**Calculated density of states near the Fermi level and maximum atomic spin moment for point defects in crystals that contain carbon**

Here I have collected density of states near the Fermi level and maximum atomic spin moment for 9 point defects in crystals that contain carbon. All values were calculated with r2SCAN, using the unnamed code. Before these calculations, all structures were relaxed with PBE.

<table>
<tr><th>crystal</th><th>crystal structure</th><th>defect</th><th>DOS within 0.4 eV of the Fermi level (states/eV per atom)</th><th>max. spin moment of an atom (μB)</th></tr>
<tr><td>V3Al3C4O4</td><td>Pm</td><td>25% F</td><td>0.168</td><td>1.40</td></tr>
<tr><td>Ti6CN5</td><td>Cmmm</td><td>Cr-doped, cell of 24 atoms</td><td>0.377</td><td>2.19</td></tr>
<tr><td>Ta3AlC2</td><td>P6_3/mmc</td><td>25% Fe</td><td>0.270</td><td>2.30</td></tr>
<tr><td>Ca3VAs2C</td><td>P-6m2</td><td>V vacancy, cell of 27 atoms</td><td>0.514</td><td>1.11</td></tr>
<tr><td>VSi3C4</td><td>P3m1</td><td>B-doped, cell of 32 atoms</td><td>0.216</td><td>0.63</td></tr>
<tr><td>SiGe6C</td><td>P3m1</td><td>Mn-doped, cell of 32 atoms</td><td>0.129</td><td>3.49</td></tr>
<tr><td>V2Si3C5</td><td>P3m1</td><td>Sb-doped, cell of 40 atoms</td><td>0.335</td><td>0.31</td></tr>
<tr><td>TiTaV2C4</td><td>P2/c</td><td>12.5% Cr</td><td>0.390</td><td>1.91</td></tr>
<tr><td>Al2Fe3Mo3C2</td><td>P-4m2</td><td>Mo-on-Fe antisite (10-fold site), cell of 30 atoms</td><td>0.666</td><td>2.31</td></tr>
</table>

The density of states near the Fermi level is highest for the Mo-on-Fe antisite in Al2Fe3Mo3C2, with 0.666 states/eV per atom, and lowest for Mn-doped SiGe6C, with 0.129 states/eV per atom. Sorting by maximum atomic spin moment does not bring the densities of states near the Fermi level into any recognisable order. Ta3AlC2 with 25% Fe and the Mo-on-Fe antisite in Al2Fe3Mo3C2 are almost equal in maximum atomic spin moment, at 2.30 μB and 2.31 μB, but clearly apart in density of states near the Fermi level, at 0.270 states/eV per atom and 0.666 states/eV per atom. Among the 3 crystals that contain silicon, the mean density of states near the Fermi level is 0.227 states/eV per atom, compared with 0.398 states/eV per atom for the remaining ones.